Calculated net spin moment per atom, density of states near the Fermi level and work function, films with (10-10) faces

Here we collect net spin moment per atom, density of states near the Fermi level and work function of 10 films with (10-10) faces, each value calculated with PBE using SIESTA. The structures come from an earlier relaxation with PBEsol, a different method from the one used here.

| crystal | crystal structure | film | net moment per atom (μB) | DOS within 0.2 eV of the Fermi level (states/eV per atom) | work function (eV) |
|---|---|---|---|---|---|
| Zr3Ti(10-10) | – | 11 Å, Ti at the surface | 0.3 | 1.5 | 3.35 |
| AlCo(10-10) | R-3m | 5.4 Å | 0.4 | 0.9 | 4.00 |
| CrPtTe4(10-10) | P-3m1 | 13.7 Å | 0.4 | 0.5 | 4.97 |
| FeSb(10-10) | NiAs type | 13.7 Å | 0.8 | 1.1 | 4.38 |
| CrFeTe2(10-10) | P-3m1 | 13.9 Å | 1.1 | 0.8 | 4.36 |
| Co2Cu(10-10) | P-3m1 | 10.7 Å | 1.1 | 0.9 | 4.20 |
| CoPd(10-10) | R-3m | 5.3 Å | 1.1 | 1.1 | 4.43 |
| FeNi(10-10) | R-3m | 3.6 Å | 1.8 | 1.2 | 4.16 |
| MnCrTe2(10-10) | P-3m1 | 14.2 Å | 1.9 | 0.5 | 4.43 |
| FeCo(10-10) | R-3m | 5.0 Å | 2.2 | 1.2 | 4.13 |

For this set, knowing the work function tells us little about the net spin moment per atom.